**Ionisation energy, minimum direct gap, electron affinity and surface energy across films with (110) faces**

The following table covers 10 films with (110) faces and gives their ionisation energy, minimum direct gap, electron affinity and surface energy as calculated with PBEsol in VASP 6.6.1.

```
crystal      crystal structure    film  ionisation energy (eV)  minimum direct gap (eV)  electron affinity (eV)  surface energy (J/m²)
RbBr(110)            rock salt   4.8 Å                   5.720                    4.134                     1.6                    0.2
CsI(110)             rock salt  13.5 Å                   5.138                    3.488                     1.6                    0.2
RbI(110)             CsCl type   9.2 Å                   4.920                    3.120                     1.8                    0.1
Li3Sb(110)               Fm-3m   9.2 Å                   3.787                    0.868                     2.9                    0.6
LiAlF4(110)              P-43m  11.7 Å                   9.722                    6.570                     3.2                    0.3
GaAlN2(110)             P4/mmm  10.4 Å                   4.390                    1.407                     3.7                    1.2
PbS(110)             rock salt  16.7 Å                   4.543                    0.803                     3.7                    0.4
InP(110)           zinc blende  14.5 Å                   5.176                    1.003                     4.2                    0.7
AlSb(110)          zinc blende  10.9 Å                   4.862                    1.129                     4.4                    0.6
InAs(110)          zinc blende   6.5 Å                   4.908                    0.860                     4.6                    0.6
```

GaAlN2(110) tops the table in surface energy with 1.2 J/m². RbI(110) sits at the bottom with 0.1 J/m². The electron affinity and the surface energy mostly increase together across the table. Compare InAs(110) and GaAlN2(110). The electron affinity of InAs(110) is larger, 4.6 eV against 3.7 eV, yet its surface energy of 0.6 J/m² is lower than the 1.2 J/m² of GaAlN2(110). PbS(110) also breaks the pattern. It has the larger electron affinity (3.7 eV against 2.9 eV for Li3Sb(110)), yet its surface energy is lower (0.4 J/m² against 0.6 J/m²). For the 3 crystals that contain aluminium, the surface energy averages 0.7 J/m². The rest average 0.4 J/m².